Crystals of space group P3m1: elastic constant C12 and density

The following table gives elastic constant C12 and density for each of 10 crystals of space group P3m1, as calculated at the SevenNet-0 level in SevenNet.

| crystal | C12 (GPa) | density (g/cm³) |
|---|---|---|
| AlGaInSb3 | 32.2 | 4.957 |
| MgCdSeS | 37.0 | 3.888 |
| Mg3HgSeS3 | 38.5 | 3.747 |
| Zn2TeSe | 38.7 | 5.264 |
| Zn2Be2SeS3 | 51.1 | 3.702 |
| Zn3SnO4 | 72.2 | 5.658 |
| InBPN | 74.2 | 5.044 |
| GaInCuAgO4 | 88.7 | 6.518 |
| TiNbC | 114.6 | 6.174 |
| Ce2YScO6 | 148.3 | 6.017 |

The elastic constant C12 and the density tend to rise together: a higher elastic constant C12 usually comes with a higher density. Against this trend, Zn2Be2SeS3 has a higher elastic constant C12 than AlGaInSb3 (51.1 GPa versus 32.2 GPa), and still the density of Zn2Be2SeS3 is lower: 3.702 g/cm³ against 4.957 g/cm³.